For 8 films that contain magnesium, we calculated the mean nearest-neighbour distance, minimum direct gap and ionisation energy with PBE, using the unnamed plane-wave code. The results are collected in the table below.

```
crystal           crystal structure    film  mean nearest-neighbour distance (Å)  minimum direct gap (eV)  ionisation energy (eV)
MgGeN2(11-20)                  P3m1   8.1 Å                                1.872                    0.760                    4.93
MgZnSe2(11-20)                  R3m  16.6 Å                                2.486                    1.933                    5.91
MgTe(10-10)               NiAs type  11.0 Å                                2.943                    1.609                    5.67
Mg3HgSeS3(11-20)               P3m1   6.2 Å                                2.438                    2.106                    5.89
Mg3ZnO4(11-20)                 R-3m   7.6 Å                                2.050                    1.301                    4.65
MgTiO3(0001)                    R-3   4.7 Å                                1.822                    2.349                    4.12
MgZnO2(11-20)                  P3m1   8.2 Å                                1.941                    2.102                    5.71
MgS2(11-20)                    R-3m  15.9 Å                                2.259                    1.143                    5.16
```

In general, the ionisation energy is higher where the mean nearest-neighbour distance is larger, with some exceptions. An example that departs from the trend is MgTe(10-10). Its mean nearest-neighbour distance of 2.943 Å lies above the 2.438 Å of Mg3HgSeS3(11-20), yet its ionisation energy is lower: 5.67 eV against 5.89 eV. A further exception is found for MgS2(11-20) and MgZnO2(11-20): MgS2(11-20) has the larger mean nearest-neighbour distance (2.259 Å against 1.941 Å), yet its ionisation energy of 5.16 eV is lower than the value of 5.71 eV for MgZnO2(11-20). The largest mean nearest-neighbour distance in the table belongs to MgTe(10-10) (2.943 Å), and the smallest to MgTiO3(0001) (1.822 Å).